## Calculated band gap and Poisson's ratio of crystals that contain indium

Calculations with LDA in CP2K 2026.2 gave the band gap and Poisson's ratio of 7 crystals that contain indium. The table below shows the results.

| crystal | band gap (eV) | Poisson's ratio |
|---|---|---|
| Sc3InB (Pm-3m) | 0.00 | 0.23 |
| KInSe2 (I4/mcm) | 1.62 | 0.26 |
| AlGaIn2Bi2As2 (Pmm2) | 0.00 | 0.29 |
| AlGaIn2N4 (P-42m) | 0.91 | 0.30 |
| In4SbAs2P (P-42m) | 0.00 | 0.30 |
| AlIn3N4 (P-43m) | 0.62 | 0.31 |
| GaInAsN (R3m) | 0.00 | 0.32 |

These crystals show no clear trend in the Poisson's ratio with the band gap. The mean Poisson's ratio is 0.31 for the 3 crystals that contain nitrogen. It is 0.27 for the rest.